VASP 6.6.1 calculations with r2SCAN+rVV10 supplied the volume per atom and minimum direct gap of the 19 crystals of space group R3 tabulated below.

| crystal | volume per atom (Å³) | minimum direct gap (eV) |
|---|---|---|
| Mg2SiGeO6 | 9.18 | 5.7 |
| Mg2TiSiO6 | 9.39 | 3.9 |
| Al5BN6 | 9.54 | 5.1 |
| Mg2ZrSiO6 | 9.82 | 5.3 |
| Mg2SiSnO6 | 9.84 | 4.5 |
| AlGa5N6 | 11.19 | 2.7 |
| Ga3In3WO12 | 11.25 | 3.0 |
| Na2TaNbO6 | 11.90 | 3.2 |
| LaYScAlO6 | 12.32 | 4.9 |
| Zr3Ge3N8 | 12.64 | 2.7 |
| Hf3Ge3N8 | 13.17 | 1.8 |
| Ru4Si3Ge | 13.29 | 0.4 |
| In5BN6 | 13.35 | 0.5 |
| Ge3SnO6 | 14.15 | 3.6 |
| PtIClO8 | 14.18 | 0.4 |
| NbSn2BiO6 | 17.53 | 2.6 |
| Ni2P2Se3S3 | 19.94 | 1.3 |
| Mn2P2Se3S3 | 21.83 | 1.7 |
| Sn3TeSe5 | 27.54 | 0.8 |

The volume per atom and the minimum direct gap mostly move in opposite directions in this table. Mn2P2Se3S3 runs against this tendency: its volume per atom of 21.83 Å³ is larger than that of Ru4Si3Ge (13.29 Å³), yet its minimum direct gap, 1.7 eV, is larger than the 0.4 eV of Ru4Si3Ge. Ge3SnO6 and PtIClO8 have nearly the same volume per atom, 14.15 Å³ and 14.18 Å³, but clearly different minimum direct gaps, 3.6 eV and 0.4 eV.